This table reports calculated lattice parameter c and minimum optical phonon frequency for 13 crystals of space group P-4m2. All values come from PW91 calculations performed in SIESTA.

| crystal | c (Å) | min. optical phonon at Γ (cm⁻¹) |
|---|---|---|
| B2PN | 4.176 | 411.89 |
| B2AsN | 4.321 | 320.79 |
| InAuP2 | 4.571 | 66.17 |
| YGaN2 | 4.885 | 159.42 |
| ZrHfO4 | 5.265 | 79.66 |
| InBP2 | 5.617 | 116.13 |
| Zn2TeS | 5.755 | 64.47 |
| AlInP2 | 5.756 | 100.40 |
| GaInP2 | 5.798 | 81.01 |
| Ti2Pt2SiGe | 5.960 | 110.47 |
| Ga2SbAs | 6.018 | 62.90 |
| Mg2TeS | 6.080 | 78.47 |
| Cd2TeS | 6.194 | 39.20 |

The highest minimum optical phonon frequency in the table belongs to B2PN, with 411.89 cm⁻¹. At the other end of the range lies Cd2TeS, with 39.20 cm⁻¹. The data suggest an inverse tendency: where the lattice parameter c is larger, the minimum optical phonon frequency is usually lower. One departure from the trend concerns Ti2Pt2SiGe and InAuP2. With 5.960 Å against 4.571 Å, Ti2Pt2SiGe has the larger lattice parameter c, but its minimum optical phonon frequency (110.47 cm⁻¹) is higher than that of InAuP2 (66.17 cm⁻¹).